Calculations with SevenNet-0 in SevenNet were carried out for 20 crystals that contain nickel. The table lists the resulting bulk modulus, maximum zone-centre phonon frequency without LO shift and minimum optical phonon frequency. The mean atomic mass was not a result of the calculations. It followed from the chemical formula.

```
crystal        structure  bulk modulus (GPa)  max. phonon at Γ, no LO shift (cm⁻¹)  min. optical phonon at Γ (cm⁻¹)  mean atomic mass (u)
Ca2VNiO6          P4/mmm               127.9                                 631.0                             −207                  28.6
NiPdGe2           P2_1/c               117.1                                 226.2                               31                  77.6
NiPt3Si4          Cmc2_1               166.2                                 353.6                               39                  94.5
CoNiMo2             Pmmm               264.5                                 218.8                               45                  77.4
NiRu2              P-3m1               290.3                                 256.9                               53                  86.9
Fe5Ni3              Cmmm               178.8                                 305.9                               63                  56.9
Ni2RhMo             P3m1               265.1                                 250.5                               64                  79.1
Co2NiCu            P-6m2               225.2                                 290.2                               81                  60.0
CoNiCu              P3m1               169.6                                 224.8                               82                  60.4
HfNiSi2           Pmn2_1               152.6                                 380.0                               84                  73.3
Fe3Ni4              C2/m                79.4                                 267.6                               85                  57.5
Ni2PdRuSi4            Pm               159.8                                 367.4                               90                  54.7
NiSb2O6            P-31m               123.7                                 617.1                              100                  44.2
Ni4Pd               C2/m               215.7                                 265.5                              101                  68.2
ScMnNi2P2         Pmn2_1               142.9                                 357.4                              105                  46.5
FeNi6Cu             Cmmm               179.6                                 274.1                              106                  58.9
Ni3RuSi4              Pm               167.4                                 386.5                              111                  48.7
MnFeCoNi5           Pmmm               153.1                                 290.7                              112                  57.9
Fe2CoNi5            Pmmm               168.5                                 281.5                              127                  58.0
MnNiAs      half-Heusler                88.7                                 229.7                              157                  62.9
```

The upper end of the maximum zone-centre phonon frequency without LO shift range was 631.0 cm⁻¹, for Ca2VNiO6. The lower end was 218.8 cm⁻¹, for CoNiMo2. In most cases, the crystals with the higher maximum zone-centre phonon frequency without LO shift showed the lower mean atomic mass. Against the tendency, NiPt3Si4 shows a higher maximum zone-centre phonon frequency without LO shift than CoNiCu (353.6 cm⁻¹ vs. 224.8 cm⁻¹), while its mean atomic mass is higher (94.5 u vs. 60.4 u). A pair with almost equal maximum zone-centre phonon frequency without LO shift but distinct mean atomic mass was NiPt3Si4 and ScMnNi2P2: 353.6 cm⁻¹ and 357.4 cm⁻¹, against 94.5 u and 46.5 u. For the phonon data in the table, a negative sign marked an imaginary frequency. A structure with such a mode was not stable in this form.